Computed formation energy, lattice parameter a and density for a set of crystals with the zinc-blende structure

We calculated the formation energy, lattice parameter a and density of 13 crystals with the zinc-blende structure with MACE-MPA-0, using MACE 0.3.16, and the results are collected in the following table.

| crystal | formation energy (eV/atom) | a (Å) | density (g/cm³) |
|---|---|---|---|
| TaGe | 1.03 | 5.785 | 8.70 |
| TaSn | 1.56 | 6.259 | 8.12 |
| TlAs | 0.13 | 6.286 | 7.47 |
| BiP | 0.30 | 6.481 | 5.86 |
| CuO | -0.57 | 4.527 | 5.69 |
| NiGe | 0.29 | 5.368 | 5.64 |
| CdSe | -0.64 | 6.235 | 5.24 |
| GeSb | 0.26 | 6.453 | 4.81 |
| TiGe | 0.49 | 5.908 | 3.88 |
| AlAs | -0.49 | 5.718 | 3.62 |
| ScAs | -0.89 | 6.154 | 3.42 |
| AlP | -0.63 | 5.489 | 2.33 |
| MgS | -1.42 | 5.707 | 2.01 |

Crystals with a higher density tend to have a higher formation energy as well. One departure from the trend involves TlAs and TiGe: TlAs has the higher density of the two (7.47 g/cm³ versus 3.88 g/cm³) but the lower formation energy (0.13 eV/atom versus 0.49 eV/atom). Of all entries, TaGe shows the highest density, 8.70 g/cm³, and MgS the lowest, 2.01 g/cm³.